# Crystals that contain hafnium: density and volume per atom

This table covers 7 crystals that contain hafnium. Its columns hold the density and volume per atom, which we obtain from SevenNet-l3i5 calculations in SevenNet 0.13.0. Unlike the other columns, the mean atomic mass is not a calculated result but follows from the formula.

```
crystal             mean atomic mass (u)  density (g/cm³)  volume per atom (Å³)
MgSc6HfO12 (C2)                    33.23            3.873                14.247
ZrHf2O6 (C222)                     60.47            3.940                25.485
ZrHf2TiO8 (C222)                   52.01            6.293                13.723
Ba3Zr2HfO9 (P-3m1)                 61.13            6.668                15.223
Hf2SiGeO8 (Cmmm)                   48.81            7.534                10.757
Hf3Mo2N5 (Immm)                    79.74           11.750                11.269
Hf4N3 (I4/mmm)                    108.00           13.437                13.346
```

We find the largest volume per atom for ZrHf2O6, at 25.485 Å³, and the smallest volume per atom for Hf2SiGeO8, at 10.757 Å³. On the whole, the crystals with the higher density have the smaller volume per atom. The tendency fails for Hf4N3 against Hf2SiGeO8: the density of Hf4N3 is higher (13.437 g/cm³ versus 7.534 g/cm³), and still its volume per atom is larger (13.346 Å³ versus 10.757 Å³). Why is Hf4N3 denser than Hf2SiGeO8 although its atoms take up more room? Density equals mean atomic mass over volume per atom, and the mean atomic mass of Hf4N3 is 108.00 u, against 48.81 u for Hf2SiGeO8. That difference in mass more than makes up for the larger volume.